Minimum direct gaps in a set of crystals that contain carbon

Calculations with vdW-DF-cx in SIESTA 5.4.2 provide the minimum direct gaps of 12 crystals that contain carbon, which are given in the table below. The calculations use structures that had previously been relaxed with PBEsol. The mean atomic mass follows from the formula and is therefore not a calculated result.

| crystal | mean atomic mass (u) | minimum direct gap (eV) |
|---|---|---|
| Al4C3 (R-3m) | 21 | 1.9 |
| Si3Ge2C3 (Fmm2) | 33 | 0.6 |
| B4C3 (R-3m) | 11 | 2.2 |
| SiC (R3m) | 20 | 2.9 |
| Si5CN8 (I-4) | 19 | 2.5 |
| SiC (wurtzite) | 20 | 3.9 |
| CO2 (P4_12_12) | 15 | 6.6 |
| SiC (P6_3mc) | 20 | 3.1 |
| SnC2O6 (C2) | 27 | 3.3 |
| SnC (wurtzite) | 65 | 1.1 |
| Al5Ga5C6N2 (P3m1) | 32 | 1.1 |
| Sc4C3 (R-3m) | 31 | 0.2 |

The minimum direct gap is largest for CO2, at 6.6 eV, and smallest for Sc4C3, at 0.2 eV. A tendency can be seen in the table: a larger minimum direct gap mostly comes with a lower mean atomic mass. SiC (wurtzite) and B4C3 form an exception: with minimum direct gap values of 3.9 eV and 2.2 eV, the mean atomic mass of SiC (wurtzite) (20 u) is higher than that of B4C3 (11 u).